### Results for crystals of three elements: mean nearest-neighbour distance, bulk modulus and maximum zone-centre phonon frequency without LO shift

Calculated with bond-order in LAMMPS, the mean nearest-neighbour distance, bulk modulus and maximum zone-centre phonon frequency without LO shift of 10 crystals of three elements are collected in the table below.

```
crystal            mean nearest-neighbour distance (Å)  bulk modulus (GPa)  max. phonon at Γ, no LO shift (cm⁻¹)
Zn2CdTe3 (C222_1)                                 2.65               47.87                                238.58
ZnCd2Te3 (Cmc2_1)                                 2.69               42.83                                231.73
ZnCd4Te5 (Imm2)                                   2.73               40.16                                229.68
Cd6TeSe5 (Cm)                                     2.63               48.73                                226.24
ZnCdTe2 (P3m1)                                    2.67               45.27                                225.39
ZnCd4Te5 (R3m)                                    2.75               40.03                                220.77
ZnCd3Te4 (P-43m)                                  2.71               39.74                                219.91
Cd2TeSe (P-4m2)                                   2.68               43.58                                218.42
Cd2TeSe (P3m1)                                    2.66               43.38                                214.77
Cd5Te4Se (R3m)                                    2.74               39.32                                208.26
```

At 48.73 GPa, the bulk modulus of Cd6TeSe5 is the highest in the set, and at 39.32 GPa, that of Cd5Te4Se is the lowest. In most pairs, the crystal with the higher bulk modulus has the smaller mean nearest-neighbour distance. ZnCd4Te5 (Imm2) and ZnCd3Te4 run against this tendency: ZnCd4Te5 (Imm2) has the higher bulk modulus (40.16 GPa against 39.74 GPa), yet its mean nearest-neighbour distance is larger, 2.73 Å against 2.71 Å.